Results for crystals that contain gallium: effective hole mass and band gap

Listed are 8 crystals that contain gallium with their effective hole mass and band gap, as calculated in Quantum ESPRESSO 7.5 with PBE+D3(BJ).

| crystal | structure | hole mass (mₑ) | band gap (eV) |
|---|---|---|---|
| GaInSe2 | P6_3mc | 0.14 | 0.397 |
| GaInSe2 | P-3m1 | 0.14 | 0.412 |
| Ga2In2Se3S | R3m | 0.16 | 0.388 |
| GaAsP2 | Cm | 0.27 | 0.363 |
| Al2GaIn3Se6 | Cm | 0.30 | 1.011 |
| Ga3P3H2 | R3m | 0.32 | 1.436 |
| Ga4SeS3 | P3m1 | 0.36 | 1.376 |
| AlGaBN3 | P6_3mc | 0.53 | 1.563 |

Where the effective hole mass was larger, the band gap was mostly larger too. GaAsP2 and GaInSe2 (P-3m1) did not fit the tendency. GaAsP2 had the larger effective hole mass, 0.27 mₑ against 0.14 mₑ, and still the smaller band gap, 0.363 eV against 0.412 eV. A mean band gap of 0.552 eV was found for the 4 crystals that contain indium, and of 1.184 eV for the others.